Crystals that contain arsenic: mean nearest-neighbour distance and estimated Vickers hardness

Below are mean nearest-neighbour distance and estimated Vickers hardness of 9 crystals that contain arsenic. All values come from LDA calculations in CP2K.

```
crystal      structure  mean nearest-neighbour distance (Å)  estimated Vickers hardness (GPa)
GaIn3Sb2As2       Pmm2                                2.624                               3.9
In2AsP           P-4m2                                2.560                               4.6
GaInAsP           Pmm2                                2.434                               5.8
In3SbAs2         I-4m2                                2.660                               3.9
In3AsP2           P3m1                                2.543                               4.8
AlIn2AsP2         P3m1                                2.473                               5.4
AlInAs2          P-4m2                                2.491                               5.2
B4SbAsP2          Pmm2                                2.010                              20.4
Al4SbAs3          Amm2                                2.464                               6.0
```

- Of the crystals listed, In3SbAs2 has the largest mean nearest-neighbour distance (2.660 Å) and B4SbAsP2 the smallest mean nearest-neighbour distance (2.010 Å).
- Where the estimated Vickers hardness is higher, the mean nearest-neighbour distance is mostly smaller.
- Al4SbAs3 departs from this. Its estimated Vickers hardness is higher than that of GaInAsP (6.0 GPa against 5.8 GPa), yet its mean nearest-neighbour distance is larger (2.464 Å against 2.434 Å).

Whether every crystal listed here can be made is not settled by these calculations. Some are known only on paper.